The table lists the outward shift of the neighbours and maximum shift of a host atom of 9 silicon vacancies, calculated with Tersoff in LAMMPS.

| crystal | crystal structure | defect | mean outward shift of neighbours (Å) | max. shift of a host atom (Å) |
|---|---|---|---|---|
| Si7Ge | Cm | Si vacancy (site 3 of 7), cell of 31 atoms | -0.619 | 2.50 |
| Si5Ge2 | R3m | Si vacancy (site 6 of 10), cell of 41 atoms | -0.468 | 1.16 |
| Si | R-3 | Si vacancy (site 2 of 2), cell of 31 atoms | -0.387 | 1.12 |
| SiO2 | C2 | Si vacancy (site 1 of 2), cell of 35 atoms | -0.061 | 0.84 |
| Si3Ge5 | Pmm2 | Si vacancy (next to 3 Ge and 1 Si), +0.75% biaxial strain in the (100) plane, cell of 31 atoms | 0.190 | 0.27 |
| Si11Ge | P3m1 | Si vacancy (site 10 of 11), cell of 35 atoms | 0.267 | 0.27 |
| Si4Ge | R3m | Si vacancy (site 4 of 8), cell of 29 atoms | 0.148 | 0.25 |
| Si5Ge3 | Cm | Si vacancy (site 2 of 5), cell of 31 atoms | 0.182 | 0.25 |
| SiGe | P3m1 | Si vacancy (site 1 of 4), cell of 31 atoms | 0.128 | 0.18 |

The largest maximum shift of a host atom in the table belongs to the Si vacancy in Si7Ge (2.50 Å), the smallest to the Si vacancy in SiGe (0.18 Å). In this table, the maximum shift of a host atom tends to fall as the outward shift of the neighbours rises. The Si vacancy in Si11Ge has a larger outward shift of the neighbours than the Si vacancy in SiGe (0.267 Å against 0.128 Å), yet its maximum shift of a host atom is larger: 0.27 Å against 0.18 Å. The tendency also fails for the Si vacancy in Si3Ge5 relative to the Si vacancy in Si4Ge: despite a larger outward shift of the neighbours (0.190 Å against 0.148 Å), the Si vacancy in Si3Ge5 shows a larger maximum shift of a host atom, namely 0.27 Å against 0.25 Å.